### Results for films that contain nitrogen: surface energy and mean nearest-neighbour distance

Each of the 12 films that contain nitrogen in the table was calculated with SevenNet-l3i5+D3(BJ) in SevenNet, and the rows give the resulting surface energy and mean nearest-neighbour distance.

| crystal | crystal structure | film | surface energy (J/m²) | mean nearest-neighbour distance (Å) |
|---|---|---|---|---|
| Si3N4(0001) | P6_3/m | 7.3 Å | 3.11 | 1.677 |
| AlN(10-10) | wurtzite | 8.1 Å | 2.58 | 1.830 |
| MgGeN2(11-20) | P3m1 | 4.8 Å | 1.59 | 1.864 |
| AlGa2N3(11-20) | P3m1 | 6.3 Å | 2.25 | 1.865 |
| ZnGeN2(010) | Pna2_1 | 12.8 Å | 2.10 | 1.881 |
| YAl2N3(100) | P2_1/m | 11.1 Å | 2.97 | 1.954 |
| Hf2N2O(101) | I4/mmm | 11.2 Å | 1.11 | 2.007 |
| Os2P2NCl(010) | Pc | 16.8 Å | 0.28 | 2.051 |
| ScGaIn2N4(11-20) | R-3m | 6.4 Å | 1.64 | 2.055 |
| InN(11-20) | wurtzite | 9.0 Å | 1.51 | 2.130 |
| YSc2In3N6(100) | C2/m | 13.9 Å | 1.34 | 2.274 |
| Sr2NF(11-20) | R-3m | 3.8 Å | 0.84 | 2.362 |

- No crystal here exceeds Si3N4(0001) in surface energy, which reaches 3.11 J/m², and none falls below Os2P2NCl(010), which comes to 0.28 J/m².
- As a rule, where the mean nearest-neighbour distance is larger, the surface energy is lower.
- The tendency does not hold for YAl2N3(100) compared with MgGeN2(11-20). With 1.954 Å its mean nearest-neighbour distance is larger than the 1.864 Å of MgGeN2(11-20), while its surface energy of 2.97 J/m² is higher than 1.59 J/m².
- Averaged over the 3 crystals that contain aluminium, the surface energy is 2.60 J/m², and over the remaining ones it is 1.50 J/m².
- Os2P2NCl(010) and ScGaIn2N4(11-20) sit almost level in mean nearest-neighbour distance (2.051 Å and 2.055 Å), while their surface energy values, 0.28 J/m² and 1.64 J/m², are well apart.